The maximum atomic spin moment, band gap, maximum zone-centre phonon frequency without LO shift and volume per atom of crystals of space group Cmmm that contain fluorine

The table lists the maximum atomic spin moment, band gap, maximum zone-centre phonon frequency without LO shift and volume per atom of 7 crystals of space group Cmmm that contain fluorine, calculated with PBEsol in GPAW.

| crystal | max. spin moment of an atom (μB) | band gap (eV) | max. phonon at Γ, no LO shift (cm⁻¹) | volume per atom (Å³) |
|---|---|---|---|---|
| CdCoF4 | 2.6 | 0.24 | 479.30 | 13.3 |
| ZnCoF4 | 2.6 | 0.25 | 504.65 | 11.5 |
| MgCoF4 | 2.6 | 0.23 | 508.17 | 11.3 |
| CaCoF4 | 2.6 | 0.20 | 478.95 | 13.5 |
| Mg3FeF8 | 3.6 | 0.21 | 503.92 | 11.3 |
| MgFeF4 | 3.6 | 0.00 | 509.05 | 11.5 |
| FeNiF4 | 3.7 | 0.00 | 443.83 | 11.5 |

In most cases, the maximum atomic spin moment is smaller where the band gap is larger. The trend does not hold for Mg3FeF8 and CaCoF4. Although the band gap of Mg3FeF8 is larger (0.21 eV versus 0.20 eV), its maximum atomic spin moment, 3.6 μB, is larger than that of CaCoF4, 2.6 μB. The mean band gap is 0.07 eV among the 3 crystals that contain iron and 0.23 eV among the others.